# The mean nearest-neighbour distance and maximum atomic spin moment of crystals of space group P-3m1 from calculation

Below are the mean nearest-neighbour distance and maximum atomic spin moment of 7 crystals of space group P-3m1, obtained from PBEsol calculations in GPAW.

| crystal | mean nearest-neighbour distance (Å) | max. spin moment of an atom (μB) |
|---|---|---|
| Ba3Ru2SnO9 | 2.1714 | 1.29 |
| TiV2Fe3 | 2.4559 | 0.87 |
| Ti2VFe3 | 2.4810 | 0.36 |
| CoRu | 2.4841 | 1.45 |
| CaMn2S3 | 2.5914 | 4.11 |
| ScMn2Sb2 | 2.6542 | 3.25 |
| VCrBi2 | 2.7876 | 2.79 |

Crystals with a larger mean nearest-neighbour distance tend to have a larger maximum atomic spin moment as well. The trend does not hold for Ti2VFe3 relative to Ba3Ru2SnO9. The mean nearest-neighbour distance is larger for Ti2VFe3 (2.4810 Å) than for Ba3Ru2SnO9 (2.1714 Å), while the maximum atomic spin moment is smaller for Ti2VFe3 (0.36 μB) than for Ba3Ru2SnO9 (1.29 μB). A further exception is VCrBi2, which has a larger mean nearest-neighbour distance than CaMn2S3 (2.7876 Å against 2.5914 Å) but a smaller maximum atomic spin moment (2.79 μB against 4.11 μB). At the top of the mean nearest-neighbour distance scale stands VCrBi2 with 2.7876 Å, at the bottom Ba3Ru2SnO9 with 2.1714 Å.